# Crystals of three elements: volume per atom and density of states near the Fermi level

This entry collects the volume per atom and density of states near the Fermi level of 11 crystals of three elements. All values come from revPBE calculations run in VASP.

```
crystal,structure,volume per atom (Å³),DOS within 0.2 eV of the Fermi level (states/eV per atom)
CoMoSi,half-Heusler,14.361,1.3
TiCr2Mo,Heusler,13.838,1.0
VFeC,P3m1,10.365,0.9
TaCo2Rh,P4/mmm,13.155,0.9
TaCo2Ir,P4/mmm,13.307,0.8
TiRuP,P-62m,13.981,0.8
Ti3InC,Pm-3m,15.582,0.7
ZrRuP,P-62m,15.512,0.6
HfRuP,P-62m,15.210,0.6
Zr2SnC,P6_3/mmc,18.414,0.4
InBP2,P3m1,18.715,0.1
```

The volume per atom ranges from 10.365 Å³ for VFeC to 18.715 Å³ for InBP2. There is a broad tendency for the density of states near the Fermi level to move opposite to the volume per atom, so that a larger volume per atom mostly comes with a lower density of states near the Fermi level. Among the crystals that break the pattern are CoMoSi and TaCo2Ir, where a larger volume per atom for CoMoSi (14.361 Å³ against 13.307 Å³) goes with a higher density of states near the Fermi level (1.3 states/eV per atom against 0.8 states/eV per atom). Replacing one element by the next one down its group does not change the volume per atom in a single direction: TiRuP 13.981 Å³, ZrRuP 15.512 Å³, HfRuP 15.210 Å³.